## Computed formation energy and volume per atom for crystals that contain aluminium

This table covers 12 crystals that contain aluminium. For each crystal it gives the formation energy and volume per atom. The values come from calculations with LDA in VASP. Expect LDA to give slightly small volumes. The densities then turn out slightly too high.

```
crystal     structure  formation energy (eV/atom)  volume per atom (Å³)
Al8CuPtRu6       Pmmm                      -0.691                13.051
Nb4AlRuC2       P-3m1                      -0.480                13.695
ZnAl2       CdI2 type                       0.012                15.227
Al2SbP          P-4m2                      -0.302                24.149
ScAlN2          Fd-3m                      -1.898                 9.543
ScAlGa2S6          R3                      -1.108                18.060
Al4Ni2AgIr     P4/mmm                      -0.559                12.939
InAlSb2           R3m                      -0.101                31.148
Al7Pt3          Im-3m                      -0.798                16.360
LiAlH2CO5        Imma                      -2.181                 8.700
Sc4AlInN6        Cmmm                      -1.722                10.779
Lu6AlGaO12        R-3                      -3.672                12.187
```

Crystals with a higher formation energy mostly have a larger volume per atom as well. Not every pair follows the trend. For Nb4AlRuC2, the formation energy is -0.480 eV/atom and the volume per atom is 13.695 Å³. For ScAlGa2S6, they are -1.108 eV/atom and 18.060 Å³. So Nb4AlRuC2 has the higher formation energy but the smaller volume per atom. InAlSb2 has the largest volume per atom, with 31.148 Å³. LiAlH2CO5 has the smallest, with 8.700 Å³.